## Crystals of space group R3m: calculated minimum direct gaps

We calculated the minimum direct gaps of 8 crystals of space group R3m with WC, using SIESTA, and the results are collected in the following table. Prior to these calculations, the geometries were relaxed with PBE. The mean atomic mass listed in the table follows from the composition and requires no calculation.

| crystal | mean atomic mass (u) | minimum direct gap (eV) |
|---|---|---|
| GaAlSb2 | 85.06 | 0.2 |
| Zn4CdTeS4 | 62.98 | 0.2 |
| Si3Ge2 | 45.90 | 0.9 |
| GaAlP2 | 39.66 | 1.7 |
| Si4PbC5 | 37.96 | 1.1 |
| Si4SnC5 | 29.11 | 2.6 |
| Si4GeC5 | 24.50 | 3.3 |
| TiSi4C5 | 22.03 | 1.4 |

The minimum direct gap decreases with each step down the group, as seen in the series Si4GeC5 3.3 eV, Si4SnC5 2.6 eV, Si4PbC5 1.1 eV. In general, a larger minimum direct gap is accompanied by a lower mean atomic mass. Not all crystals follow this pattern. The minimum direct gap is larger for Si4SnC5 (2.6 eV) than for TiSi4C5 (1.4 eV), whereas the mean atomic mass of Si4SnC5 (29.11 u) is higher than that of TiSi4C5 (22.03 u).